The table lists the minimum direct gap and surface energy of 16 films that contain arsenic, calculated with PBEsol in GPAW.

```json
[
  {"crystal": "B6As(0001)", "crystal structure": "R-3m", "film": "7.9 Å", "minimum direct gap (eV)": 1.322, "surface energy (J/m²)": 2.723},
  {"crystal": "Al3AsN2(11-20)", "crystal structure": "P3m1", "film": "4.9 Å", "minimum direct gap (eV)": 0.572, "surface energy (J/m²)": 0.946},
  {"crystal": "In3AsN2(100)", "crystal structure": "Imm2", "film": "5.6 Å", "minimum direct gap (eV)": 0.779, "surface energy (J/m²)": 0.912},
  {"crystal": "AlGa2As2P(100)", "crystal structure": "I-4m2", "film": "5.9 Å", "minimum direct gap (eV)": 0.618, "surface energy (J/m²)": 0.866},
  {"crystal": "In3As2P(110)", "crystal structure": "C222_1", "film": "17.1 Å", "minimum direct gap (eV)": 0.825, "surface energy (J/m²)": 0.802},
  {"crystal": "AlGa2In2As5(010)", "crystal structure": "Cm", "film": "6.2 Å", "minimum direct gap (eV)": 0.612, "surface energy (J/m²)": 0.684},
  {"crystal": "Al3Sb2As(11-20)", "crystal structure": "P3m1", "film": "10.6 Å", "minimum direct gap (eV)": 0.767, "surface energy (J/m²)": 0.625},
  {"crystal": "Ga2InAs3(100)", "crystal structure": "Imm2", "film": "10.2 Å", "minimum direct gap (eV)": 0.897, "surface energy (J/m²)": 0.624},
  {"crystal": "MgAs2O6(100)", "crystal structure": "P4_2/mnm", "film": "8.9 Å", "minimum direct gap (eV)": 1.754, "surface energy (J/m²)": 0.621},
  {"crystal": "Ba2CdAs2(100)", "crystal structure": "Cmc2_1", "film": "4.6 Å", "minimum direct gap (eV)": 1.043, "surface energy (J/m²)": 0.606},
  {"crystal": "Al3SbAs2(11-20)", "crystal structure": "P3m1", "film": "4.1 Å", "minimum direct gap (eV)": 1.848, "surface energy (J/m²)": 0.583},
  {"crystal": "Al4Sb3As(010)", "crystal structure": "Cm", "film": "4.3 Å", "minimum direct gap (eV)": 1.623, "surface energy (J/m²)": 0.550},
  {"crystal": "In3SbAs2(100)", "crystal structure": "I-4m2", "film": "8.8 Å", "minimum direct gap (eV)": 0.659, "surface energy (J/m²)": 0.494},
  {"crystal": "ZnGeAs2(11-20)", "crystal structure": "R3m", "film": "4.0 Å", "minimum direct gap (eV)": 1.119, "surface energy (J/m²)": 0.492},
  {"crystal": "InBAs2(11-20)", "crystal structure": "R3m", "film": "3.8 Å", "minimum direct gap (eV)": 1.169, "surface energy (J/m²)": 0.242},
  {"crystal": "Zn6As3BrCl2(10-10)", "crystal structure": "P31m", "film": "18.5 Å", "minimum direct gap (eV)": 0.203, "surface energy (J/m²)": 0.188}
]
```

Across the table, the minimum direct gap spans from 0.203 eV for Zn6As3BrCl2(10-10) up to 1.848 eV for Al3SbAs2(11-20). We find no clear link between the surface energy and the minimum direct gap in this set.